This table holds 9 crystals of space group P-3m1. The degree of spin polarisation near the Fermi level, maximum atomic spin moment and density of states near the Fermi level shown for each were calculated with r2SCAN in VASP. I took crystal structures that had already been relaxed with PBEsol.

| crystal | degree of spin polarisation (%) | max. spin moment of an atom (μB) | DOS within 0.2 eV of the Fermi level (states/eV per atom) |
|---|---|---|---|
| MnMoP2 | 1.28 | 2.26 | 0.46 |
| MnFe5 | 16.16 | 2.44 | 0.47 |
| VMnP2 | 17.89 | 2.30 | 0.50 |
| Co3Cu2 | 49.56 | 1.78 | 0.55 |
| AlCo | 49.07 | 2.03 | 0.57 |
| Fe5Pt | 55.67 | 2.97 | 0.63 |
| FeCoPd | 60.10 | 3.10 | 0.67 |
| CrFeBi2 | 8.17 | 3.49 | 0.69 |
| Fe3Co2Pd | 71.87 | 3.08 | 0.96 |

Of all entries, CrFeBi2 has the largest maximum atomic spin moment, at 3.49 μB, and Co3Cu2 the smallest, at 1.78 μB. On the whole, maximum atomic spin moment rises with density of states near the Fermi level in this table, though not in every case. Not every pair fits. The maximum atomic spin moment of AlCo is smaller than that of MnFe5 (2.03 μB against 2.44 μB), although the density of states near the Fermi level of AlCo is higher (0.57 states/eV per atom against 0.47 states/eV per atom). I split the table into the 5 crystals that contain iron and the remaining ones. Their mean maximum atomic spin moments are 3.02 μB and 2.09 μB.